# Films that contain hafnium: density of states near the Fermi level and surface energy

This table covers 12 films that contain hafnium. For each crystal it gives density of states near the Fermi level and surface energy. The values come from LDA calculations run in Quantum ESPRESSO.

\begin{tabular}{lrrrr}
\hline
crystal & crystal structure & film & DOS within 0.2 eV of the Fermi level (states/eV per atom) & surface energy (J/m²) \\
\hline
HfC(001) & rock salt & 11.4 Å & 0.1 & 2.1 \\
ZrHfC2(110) & P4/mmm & 6.9 Å & 0.2 & 2.1 \\
ZrHfAs4(100) & Pmn2\_1 & 3.6 Å & 0.2 & 1.2 \\
HfTi5N6(100) & C2/m & 13.5 Å & 0.4 & 3.2 \\
Hf2CN(10-10) & R-3m & 5.5 Å & 0.5 & 4.0 \\
HfTiSi3Ge(100) & C2 & 4.3 Å & 0.6 & 1.8 \\
HfSi(001) & Pnma & 12.9 Å & 0.6 & 2.7 \\
CaHfPt2(010) & Amm2 & 8.5 Å & 0.6 & 1.6 \\
HfNbN2(11-20) & P-3m1 & 4.5 Å & 0.7 & 3.0 \\
Hf2Si(101) & I4/mcm & 6.0 Å & 0.9 & 2.5 \\
Hf2Ti7(010) & Amm2 & 20.4 Å & 1.2 & 2.3 \\
Hf2Cu(110) & I4/mmm & 6.6 Å & 1.3 & 2.2 \\
\hline
\end{tabular}

No clear tendency links the surface energy to the density of states near the Fermi level in these data. For Hf2Cu(110), the density of states near the Fermi level is 1.3 states/eV per atom. No other crystal in the table reaches this value. At the other end, HfC(001) has the lowest density of states near the Fermi level, 0.1 states/eV per atom. The 3 crystals that contain carbon have a mean density of states near the Fermi level of 0.3 states/eV per atom. The other crystals have a mean density of states near the Fermi level of 0.7 states/eV per atom.